Table: defect formation energy, density of states near the Fermi level, outward shift of the neighbours and maximum shift of a host atom of aluminium vacancies

Calculated defect formation energy, density of states near the Fermi level, outward shift of the neighbours and maximum shift of a host atom for 8 aluminium vacancies are tabulated here. Method: r2SCAN, program: VASP.

| crystal | crystal structure | defect | defect formation energy (eV) | DOS within 0.4 eV of the Fermi level (states/eV per atom) | mean outward shift of neighbours (Å) | max. shift of a host atom (Å) |
|---|---|---|---|---|---|---|
| MgAlB4 | Immm | Al vacancy, cell of 23 atoms | 2.022 | 0.200 | 0.0 | 0.04 |
| La3Al11 | Immm | Al vacancy (12-fold site), cell of 27 atoms | 0.668 | 0.321 | 0.0 | 0.08 |
| TiAlWC | P-6m2 | Al vacancy (next to 6 Al and 6 W), cell of 31 atoms | 2.148 | 0.441 | 0.0 | 0.05 |
| YAl2 | cubic Laves | Al vacancy, cell of 23 atoms | 2.319 | 0.559 | 0.0 | 0.03 |
| TaNb2Al9 | Immm | Al vacancy (site 4 of 4), cell of 35 atoms | 2.420 | 0.301 | 0.0 | 0.06 |
| TiTaNbAl9 | Fmm2 | Al vacancy (next to 8 Al, 2 Ta and 2 Ti), cell of 35 atoms | 2.814 | 0.357 | 0.0 | 0.16 |
| AlCu | C2/m | Al vacancy (next to 6 Al and 6 Cu), cell of 29 atoms | 1.171 | 0.225 | -0.1 | 0.13 |
| AlBSb2 | R3m | Al vacancy, cell of 27 atoms | 1.059 | 0.184 | -0.3 | 0.41 |

The maximum shift of a host atom spans 0.03 Å (the Al vacancy in YAl2) to 0.41 Å (the Al vacancy in AlBSb2). The outward shift of the neighbours tends to fall as the maximum shift of a host atom rises, with some exceptions. Not every pair follows this. For the Al vacancy in TiTaNbAl9 the maximum shift of a host atom is 0.16 Å, for the Al vacancy in AlCu it is 0.13 Å, yet the outward shift of the neighbours of the Al vacancy in TiTaNbAl9, at 0.0 Å, is larger than the -0.1 Å of the Al vacancy in AlCu.

All defects are taken as neutral. Energies refer to exchange of atoms with the pure elements.